The table lists the gap between filled and empty levels, outward shift of the neighbours and maximum shift of a host atom of 11 oxygen vacancies, calculated with r2SCAN in the unnamed code.

```
crystal      crystal structure                                               defect  gap between filled and empty levels (eV)  mean outward shift of neighbours (Å)  max. shift of a host atom (Å)
LiCr3O8                   Pnnm            O vacancy (site 1 of 3), cell of 47 atoms                                     0.387                                 0.184                          0.548
HfTiGe2O8                 Immm  O vacancy (next to 2 Ge and 1 Ti), cell of 35 atoms                                     0.736                                 0.116                          0.396
Ba2AlSbO6               P4/mmm  O vacancy (next to 1 Al and 1 Sb), cell of 29 atoms                                     2.041                                 0.088                          0.279
MgZnGe4O10                Amm2            O vacancy (site 6 of 6), cell of 47 atoms                                     2.345                                 0.064                          0.782
Mg2BiSb3O12               Cmm2            O vacancy (site 2 of 6), cell of 35 atoms                                     0.534                                 0.026                          0.262
LaYAl2O6                  Imm2            O vacancy (site 2 of 3), cell of 59 atoms                                     1.887                                 0.009                          0.046
KLi4NbO5                   P-1            O vacancy (site 4 of 5), cell of 43 atoms                                     1.941                                 0.005                          0.303
VSeO4                   P2_1/c   O vacancy (next to 1 Se and 2 V), cell of 47 atoms                                     0.893                                −0.033                          0.223
Mn2O3                     Ia-3                          O vacancy, cell of 39 atoms                                     0.028                                −0.035                          0.235
ScZn3GaO6                  R3m            O vacancy (site 1 of 6), cell of 32 atoms                                     2.353                                −0.128                          0.129
NaMgBO3                   C2/c            O vacancy (5-fold site), cell of 35 atoms                                     3.257                                −0.179                          0.179
```

Maximum shift of a host atom and outward shift of the neighbours are positively correlated in this set: crystals whose maximum shift of a host atom is larger mostly have a larger outward shift of the neighbours. Compared with the O vacancy in LaYAl2O6, the O vacancy in Mn2O3 combines a larger maximum shift of a host atom (0.235 Å versus 0.046 Å) with a smaller outward shift of the neighbours (−0.035 Å versus 0.009 Å), contrary to the tendency stated above. The O vacancy in MgZnGe4O10 and the O vacancy in HfTiGe2O8 form another such case. With 0.782 Å, the O vacancy in MgZnGe4O10 has a larger maximum shift of a host atom than the O vacancy in HfTiGe2O8 with 0.396 Å, but its outward shift of the neighbours is smaller, at 0.064 Å against 0.116 Å. Among these crystals, the O vacancy in MgZnGe4O10 has the largest maximum shift of a host atom (0.782 Å) and the O vacancy in LaYAl2O6 the smallest maximum shift of a host atom (0.046 Å).